Crystals that contain tin: band gaps

Calculations with r2SCAN in the unnamed code provided the band gaps of 12 crystals that contain tin, which are summarized in the table below. The crystal structures used here had been relaxed beforehand with PBE. Only the mean atomic mass is not a calculated quantity here. It is fixed by the formula.

```
crystal      structure  mean atomic mass (u)  band gap (eV)
AgAuPdSn          R-3m                   132            0.0
GeSn3Te4         Pm-3m                   117            0.0
InAg2Sn          P-6m2                   112            0.0
MoSn2           P6_422                   111            0.3
Mn3Fe3Sn2        P-6m2                    71            0.0
Hf3SnO8          P-4m2                    65            3.0
SiGeSn4C4          I-4                    62            1.0
HfSnO4            R-3m                    60            2.5
ZrSnS4            Imma                    56            0.6
Si3Ge3Sn2C2         Cm                    56            0.0
GeSnO4            P2_1                    43            2.9
SnSe2O6         P2_1/c                    41            3.6
```

- Crystals that contain oxygen, of which there are 4, show a mean band gap of 3.0 eV, while the other crystals average 0.2 eV.
- There is a general tendency for the mean atomic mass to be lower in crystals whose band gap is larger.
- Not every pair follows the rule. For Hf3SnO8 the band gap is 3.0 eV and for ZrSnS4 it is 0.6 eV, yet the mean atomic mass of Hf3SnO8 (65 u) is higher than that of ZrSnS4 (56 u).